Crystals that contain zinc and their computed minimum direct gaps

The values of minimum direct gaps below were calculated, not measured. They cover 11 crystals that contain zinc and were obtained with LDA in Elk 10.4.9. Structure relaxation was done separately, with rev-vdW-DF2. The formula of each crystal fixes its mean atomic mass. The calculations play no part in it.

| crystal | mean atomic mass (u) | minimum direct gap (eV) |
|---|---|---|
| ZnO (zinc blende) | 40.7 | 0.604 |
| ZnO (P4_2/mnm) | 40.7 | 0.720 |
| ZnO (rock salt) | 40.7 | 2.083 |
| ZnO (P6_3/mmc) | 40.7 | 0.648 |
| ZnO (wurtzite) | 40.7 | 0.701 |
| Zn3GeO4 (R3m) | 41.6 | 0.755 |
| ZnCl2 (CdI2 type) | 45.4 | 3.968 |
| ZnCl2 (R-3m) | 45.4 | 3.970 |
| ZnSnO2 (P4mm) | 54.0 | 1.890 |
| ZnSnS2 (R-3m) | 62.1 | 0.621 |
| ZnPbSe2 (P3m1) | 107.6 | 0.704 |

The minimum direct gap ranges from 0.604 eV for ZnO (zinc blende) to 3.970 eV for ZnCl2 (R-3m). In these data, the mean atomic mass does not follow the minimum direct gap in any clear way. Averaged over the 7 crystals that contain oxygen, the minimum direct gap is 1.057 eV. The remaining crystals give 2.316 eV.